Listed are 16 films that contain nitrogen together with their electron affinity and ionisation energy. The values were calculated in CP2K 2026.2 with PBE. The calculations start from structures that had already been relaxed at the PBEsol level.

```
crystal             crystal structure                    film  electron affinity (eV)  ionisation energy (eV)
BN(11-20)                    wurtzite                  12.7 Å                   2.648                   6.701
Al2Ga3P4N(11-20)                  R3m                   3.7 Å                   3.623                   5.933
ZnGeN2(11-20)                     R3m                   4.8 Å                   5.050                   5.628
AlIn3N4(11-20)                   P3m1                   3.4 Å                   4.221                   5.616
SrTaNO2(010)                   Pmc2_1                  23.0 Å                   4.151                   5.578
In3As2N(100)                     Imm2                   8.1 Å                   4.246                   5.029
WMoN2(11-20)                     P3m1                   5.8 Å                   4.106                   4.154
YSc4AlN6(110)                       –  9 Å, Al at the surface                   3.787                   4.062
Sc2AlGaN4(110)                 P4/mmm                   6.5 Å                   3.491                   3.787
Sc5Al3B2N10(11-20)                  –   8 Å, B at the surface                   2.978                   3.670
Sc3In2N5(100)                       –  9 Å, Sc at the surface                   3.538                   3.644
Sc4AlInN6(010)                   C2/m                   9.4 Å                   2.561                   3.521
Sc4GaN5(110)                     C2/m                   5.9 Å                   2.358                   3.418
YSc2N3(110)                    I4/mmm                   6.9 Å                   3.046                   3.155
LiMgN(001)                       Pnma                  10.0 Å                   2.355                   2.837
KLi3Mg4N4(101)                      –  12 Å, K at the surface                   1.363                   1.405
```

The electron affinity and the ionisation energy tend to increase together: where the electron affinity is larger, the ionisation energy is mostly higher too. One departure from this pattern concerns WMoN2(11-20) and BN(11-20). The electron affinity of WMoN2(11-20) is larger (4.106 eV against 2.648 eV), while its ionisation energy is lower (4.154 eV against 6.701 eV). Among the crystals listed, ZnGeN2(11-20) has the largest electron affinity, at 5.050 eV, and KLi3Mg4N4(101) the smallest, at 1.363 eV.